The table below lists the lattice parameter b, density and formation energy of 6 crystals of space group Pnma that contain phosphorus, all calculated with PBE in GPAW 26.7.0.

```
crystal  b (Å)  density (g/cm³)  formation energy (eV/atom)
FeP       3.07            6.274                     −0.6074
CrP       3.07            5.660                     −0.5563
MnP       3.17            5.914                     −0.6274
WP        3.27           12.122                     −0.3920
CoWP      3.76           12.370                     −0.4444
CoReP     3.80           12.776                     −0.3343
```

As a rule, though not in every case, the crystals with a higher density are also those with a larger lattice parameter b. FeP and MnP run against this tendency. Although the density of FeP is higher, 6.274 g/cm³ as against 5.914 g/cm³, its lattice parameter b (3.07 Å) is smaller than that of MnP (3.17 Å).